## Point defects in crystals that contain selenium, calculated defect formation energy and gap between filled and empty levels

The defect formation energy and gap between filled and empty levels given here for 15 point defects in crystals that contain selenium come from PBE calculations in VASP 6.6.1.

```json
[
  {"crystal": "Li3PSe2S2", "crystal structure": "Fmm2", "defect": "Se-on-S antisite, cell of 32 atoms", "defect formation energy (eV)": 0.334, "gap between filled and empty levels (eV)": 2.188},
  {"crystal": "ZnSe", "crystal structure": "wurtzite", "defect": "Se vacancy, cell of 35 atoms", "defect formation energy (eV)": 3.486, "gap between filled and empty levels (eV)": 1.556},
  {"crystal": "Zn5Se2S3", "crystal structure": "Cm", "defect": "Se vacancy (site 2 of 2), cell of 29 atoms", "defect formation energy (eV)": 3.236, "gap between filled and empty levels (eV)": 1.483},
  {"crystal": "Ga2Se2S", "crystal structure": "P1", "defect": "S vacancy (site 2 of 2), cell of 29 atoms", "defect formation energy (eV)": 2.557, "gap between filled and empty levels (eV)": 1.333},
  {"crystal": "Zn3Se2S", "crystal structure": "P6_3mc", "defect": "S-on-Se antisite (site 1 of 2), cell of 36 atoms", "defect formation energy (eV)": -0.195, "gap between filled and empty levels (eV)": 1.292},
  {"crystal": "PtSn2Se3S3", "crystal structure": "–", "defect": "S-on-Sn antisite (next to 3 S and 3 Se), sheet, cell of 27 atoms", "defect formation energy (eV)": 2.465, "gap between filled and empty levels (eV)": 1.034},
  {"crystal": "Hf3Se2S4", "crystal structure": "–", "defect": "S-on-Se antisite (site 1 of 2), sheet, cell of 27 atoms", "defect formation energy (eV)": -0.347, "gap between filled and empty levels (eV)": 1.022},
  {"crystal": "LiGaSe2", "crystal structure": "R3m", "defect": "Se vacancy (next to 3 Ga and 1 Li), cell of 27 atoms", "defect formation energy (eV)": 2.546, "gap between filled and empty levels (eV)": 0.907},
  {"crystal": "Zn7HgSe2S6", "crystal structure": "Cm", "defect": "Zn-on-S antisite (site 5 of 6), cell of 32 atoms", "defect formation energy (eV)": 4.127, "gap between filled and empty levels (eV)": 0.101},
  {"crystal": "Cd4Hg2Se5S", "crystal structure": "P3m1", "defect": "Se-on-Hg antisite (next to 1 S and 3 Se), cell of 36 atoms", "defect formation energy (eV)": 1.485, "gap between filled and empty levels (eV)": 0.083},
  {"crystal": "Ga2Se3", "crystal structure": "Cc", "defect": "H interstitial, cell of 31 atoms", "defect formation energy (eV)": 1.167, "gap between filled and empty levels (eV)": 0.000},
  {"crystal": "Pb7SeS6", "crystal structure": "C2/m", "defect": "Pb vacancy (site 4 of 4), cell of 27 atoms", "defect formation energy (eV)": 2.319, "gap between filled and empty levels (eV)": 0.000},
  {"crystal": "GaInTeSe", "crystal structure": "–", "defect": "Ga-on-Te antisite, sheet, cell of 36 atoms", "defect formation energy (eV)": 2.003, "gap between filled and empty levels (eV)": 0.000},
  {"crystal": "Ge2SeS", "crystal structure": "–", "defect": "Ge vacancy (next to 2 S and 1 Se), sheet, cell of 31 atoms", "defect formation energy (eV)": 1.046, "gap between filled and empty levels (eV)": 0.000},
  {"crystal": "GeSb2Te2Se2", "crystal structure": "–", "defect": "Ge-on-Sb antisite (next to 6 Te), sheet, cell of 28 atoms", "defect formation energy (eV)": -0.028, "gap between filled and empty levels (eV)": 0.000}
]
```

The defect formation energy and the gap between filled and empty levels show no clear relation in this table.

Defect energies are for neutral defects, with atoms exchanged with the pure elements.